Calculations with PBE in GPAW were carried out for 9 point defects in crystals that contain bromine. The table lists the resulting maximum gap near the Fermi level and distance to the site's neighbours.

| crystal | crystal structure | defect | max. gap near the Fermi level (eV) | mean distance to neighbours (Å) |
|---|---|---|---|---|
| K2PtBr4 | P4/mmm | 12.5% Se, +2.4% biaxial strain in the (001) plane | 0.8 | 2.3643 |
| Ge2PBr | – | 12.5% Li, sheet | 0.4 | 2.4902 |
| Cs2Na2PBr | P4mm | 25% Pb | 0.4 | 2.7309 |
| NaAgBrCl | R3m | 14.3% Pb | 2.4 | 2.9920 |
| InBr | Cmcm | Te-doped, cell of 24 atoms | 0.7 | 3.1467 |
| K4Br3Cl | Pm-3m | S-doped, cell of 32 atoms | 3.3 | 3.2883 |
| KBr | R-3m | 25% Ba, −2.4% biaxial strain in the (111) plane | 3.8 | 3.3667 |
| CsK3Br4 | Im-3m | 12.5% Se | 2.8 | 3.5963 |
| CsPb2Br5 | I4/mcm | Rb-doped, cell of 32 atoms | 3.0 | 3.8077 |

In most cases, the crystals with the larger distance to the site's neighbours also showed the larger maximum gap near the Fermi level. Cs2Na2PBr with 25% Pb and K2PtBr4 with 12.5% Se went against this trend. Cs2Na2PBr with 25% Pb had the larger distance to the site's neighbours of the two (2.7309 Å against 2.3643 Å), yet its maximum gap near the Fermi level was smaller: 0.4 eV against 0.8 eV.